Calculations with PBEsol, performed in the unnamed code, provide the mean nearest-neighbour distance and density of 13 crystals of space group P6/mmm that contain boron, which are shown in the table. The mean atomic mass is derived from the composition given by the formula, not from any calculation.

```
crystal,mean atomic mass (u),mean nearest-neighbour distance (Å),density (g/cm³)
ZrTi3B8,26.78,1.9558,5.0
MnB2,25.52,1.8976,5.7
TiNbB4,30.67,1.9750,5.8
ZrNbB4,37.90,2.0276,6.6
ZrCo3B2,48.27,2.1669,8.0
CeYCo6B4,52.16,2.2009,8.2
LaAg3B2,80.69,2.4481,8.6
HfNbB4,52.44,2.0181,9.3
LaRu3B2,77.29,2.3271,9.7
LuRh3B2,84.22,2.3308,11.0
CaPt6B2,136.91,2.2291,14.1
CeYIr6B4,118.80,2.3672,14.8
LuOs3B2,127.88,2.3136,16.4
```

The largest mean nearest-neighbour distance in the table belongs to LaAg3B2 (2.4481 Å), while MnB2 has the smallest (1.8976 Å). In general, the mean atomic mass is higher where the mean nearest-neighbour distance is larger, with some exceptions. A case that does not fit is that of LaAg3B2 and CaPt6B2. The mean nearest-neighbour distance is 2.4481 Å for LaAg3B2 and 2.2291 Å for CaPt6B2, and the mean atomic mass is 80.69 u and 136.91 u, so the crystal with the larger mean nearest-neighbour distance here has the lower mean atomic mass.